Calculated volume per atom, density and band gap for crystals of space group Cmc2_1 that contain phosphorus

This table reports calculated volume per atom, density and band gap for 8 crystals of space group Cmc2_1 that contain phosphorus. The calculations used r2SCAN in the unnamed plane-wave code.

| crystal | volume per atom (Å³) | density (g/cm³) | band gap (eV) |
|---|---|---|---|
| Al3As2P | 22.07 | 3.3 | 2.177 |
| Al2GaP3 | 20.47 | 2.9 | 2.010 |
| Ag5PS4 | 20.40 | 5.7 | 1.164 |
| B3Sb2P | 15.62 | 5.4 | 1.113 |
| WP2 | 14.78 | 9.2 | 0.000 |
| Ga3PN2 | 13.85 | 5.4 | 2.279 |
| Mg2PN3 | 10.78 | 3.1 | 4.299 |
| Li2PNO2 | 9.51 | 2.6 | 6.531 |

In most cases, the density is lower where the band gap is larger. Ga3PN2 and Al2GaP3 depart from this tendency. Ga3PN2 has the larger band gap (2.279 eV against 2.010 eV), yet its density (5.4 g/cm³) is higher than that of Al2GaP3 (2.9 g/cm³).